The table lists 11 point defects in crystals that contain cobalt with their change in volume per atom and substitution energy. All values were calculated with r2SCAN in the unnamed code.

```
crystal     crystal structure                      defect  change in volume (%)  substitution energy (eV)
CoSi                    P2_13  In-doped, cell of 32 atoms                 4.400                      5.03
Co3Ni2Si10               C2/m  Au-doped, cell of 30 atoms                 3.082                      2.35
CoNiSi2                Pmc2_1  Sn-doped, cell of 32 atoms                 2.400                      1.61
CoSi2                fluorite  Ni-doped, cell of 48 atoms                -0.011                      1.33
CoSbS                   P2_13  Cl-doped, cell of 48 atoms                 0.647                      1.03
CoNi3Si4                   R3  Ge-doped, cell of 32 atoms                 0.868                      0.87
TaNb2Co3               P4/mmm   W-doped, cell of 24 atoms                -0.679                      0.77
Co4NiSi10                R-3m  Ge-doped, cell of 45 atoms                 0.505                      0.69
TiCo2             cubic Laves  Pd-doped, cell of 24 atoms                 2.232                      0.25
Co3Mo                P6_3/mmc  Mn-doped, cell of 24 atoms                -0.664                      0.21
CoPtO2                   R-3m  Al-doped, cell of 28 atoms                -0.556                     -2.85
```

The change in volume per atom ranges from -0.679 % for W-doped TaNb2Co3 to 4.400 % for In-doped CoSi. As a tendency, the substitution energy is higher in crystals whose change in volume per atom is larger. Pd-doped TiCo2 and Ni-doped CoSi2 break the tendency. With 2.232 %, Pd-doped TiCo2 has a larger change in volume per atom than Ni-doped CoSi2, which has -0.011 %. Yet the substitution energy of Pd-doped TiCo2, 0.25 eV, is lower than that of Ni-doped CoSi2, 1.33 eV. Al-doped CoPtO2 and W-doped TaNb2Co3 also break the trend. Al-doped CoPtO2 has the larger change in volume per atom (-0.556 % against -0.679 %), but its substitution energy is lower (-2.85 eV against 0.77 eV). The mean change in volume per atom is 1.874 % for the 6 crystals that contain silicon, and 0.196 % for the others.

All defects here are neutral. The energies refer to exchange of atoms with the pure elements.